This file covers 16 crystals that contain oxygen. Their band gaps are results of calculations with LDA in GPAW, not measured values. Before the present calculations, each structure was relaxed with PBEsol. The mean atomic mass is not a calculated result. It follows directly from the chemical formula.

```
crystal             structure  mean atomic mass (u)  band gap (eV)
Mg2SiO4                 I-42d                 20.10          4.587
Li3NbO8                 I-42m                 20.14          2.354
Na2SO4                   Cmcm                 20.29          4.920
Li8GeSnO8                Amm2                 20.83          3.177
LiScO2               I4_1/amd                 20.97          3.821
TiSi2GeN4O2                P1                 26.47          2.458
SiGeO4                 Pmn2_1                 27.45          2.855
TiGe3O8                  P3m1                 32.81          2.968
ZrTiO4                   Cmmm                 33.85          2.091
BaCaTi2O6               Fm-3m                 36.91          1.790
HfSi2SnO8               I-4m2                 40.11          2.816
La2TiCoO6               Fm-3m                 48.06          0.000
TeO2                 P4_12_12                 53.20          2.802
KTaO3        cubic perovskite                 53.61          2.037
HfTi2Pb3O9                 Pm                 69.32          1.961
YAuSeO                    R3m                 95.21          0.000
```

As a tendency, the band gap is smaller for crystals whose mean atomic mass is higher. The tendency does not hold for TiGe3O8 and Li3NbO8. Although the mean atomic mass of TiGe3O8 is higher (32.81 u compared with 20.14 u), its band gap, 2.968 eV, is larger than that of Li3NbO8, 2.354 eV. Li3NbO8 and Na2SO4 have nearly the same mean atomic mass (20.14 u and 20.29 u) but clearly different values of the band gap (2.354 eV and 4.920 eV).

Not every crystal listed here has necessarily been made, and calculations of this kind cannot establish whether it can be. Some are known only on paper.